### Calculated mean nearest-neighbour distance and density in crystals of space group R-3m that contain oxygen

Calculated mean nearest-neighbour distance and density are given here for 10 crystals of space group R-3m that contain oxygen. The method is PET-OMat-S+D3(BJ), and the program is UPET. Unlike the other columns, the mean atomic mass follows directly from the formula.

| crystal | mean nearest-neighbour distance (Å) | mean atomic mass (u) | density (g/cm³) |
|---|---|---|---|
| B6O | 1.572 | 11.55 | 2.6 |
| BaNb2V2O11 | 1.856 | 37.56 | 3.8 |
| Ba2SO | 2.925 | 80.68 | 5.0 |
| Zn2AlGa3O8 | 1.961 | 35.35 | 5.7 |
| NaRuO2 | 2.149 | 39.01 | 6.0 |
| AlAgO2 | 1.969 | 41.71 | 6.3 |
| Cu7AgO4 | 1.854 | 51.39 | 6.4 |
| InAgO2 | 2.112 | 63.67 | 7.1 |
| GaAgO2 | 2.033 | 52.40 | 7.1 |
| AgBiO2 | 2.141 | 87.21 | 7.9 |

At 2.925 Å, Ba2SO has the largest mean nearest-neighbour distance in the table. At the other end stands B6O, with 1.572 Å. Where the mean atomic mass is higher, the mean nearest-neighbour distance is usually larger too. One exception is GaAgO2. Its mean atomic mass of 52.40 u exceeds the 39.01 u of NaRuO2. Its mean nearest-neighbour distance, 2.033 Å, is nevertheless smaller than the 2.149 Å of NaRuO2. Cu7AgO4 and Zn2AlGa3O8 likewise run against the tendency. The mean atomic mass of Cu7AgO4, 51.39 u, is higher than that of Zn2AlGa3O8, 35.35 u. The mean nearest-neighbour distance of Cu7AgO4, 1.854 Å, is still smaller than that of Zn2AlGa3O8, 1.961 Å.